The values in this table were calculated, not taken from elsewhere: density and volume per atom for 7 crystals that contain titanium, from LDA runs in the unnamed plane-wave code. The mean atomic mass did not need a calculation and simply followed from the chemical formula.

<table>
<tr><th>crystal</th><th>structure</th><th>mean atomic mass (u)</th><th>density (g/cm³)</th><th>volume per atom (Å³)</th></tr>
<tr><td>TiSi2</td><td>Immm</td><td>34.7</td><td>4.3</td><td>13.52</td></tr>
<tr><td>TiAl</td><td>WC type</td><td>37.4</td><td>3.9</td><td>15.77</td></tr>
<tr><td>TiCo</td><td>CsCl type</td><td>53.4</td><td>7.2</td><td>12.23</td></tr>
<tr><td>Ti5Si</td><td>R32</td><td>44.6</td><td>4.9</td><td>15.22</td></tr>
<tr><td>TiAl</td><td>CsCl type</td><td>37.4</td><td>4.1</td><td>15.25</td></tr>
<tr><td>Ti3Al5</td><td>Pmmm</td><td>34.8</td><td>3.8</td><td>15.22</td></tr>
<tr><td>TiCo2</td><td>cubic Laves</td><td>55.2</td><td>8.1</td><td>11.38</td></tr>
</table>

Crystals with a higher density mostly had a smaller volume per atom. One exception was TiAl (CsCl type): its density was higher than that of Ti3Al5 (4.1 g/cm³ against 3.8 g/cm³), yet its volume per atom was larger (15.25 Å³ against 15.22 Å³). Ti3Al5 had the smaller volume per atom, yet TiAl (CsCl type) was denser. The reason was the heavier atoms of TiAl (CsCl type), with a mean mass of 37.4 u compared with 34.8 u, since density is the mean atomic mass divided by the volume per atom.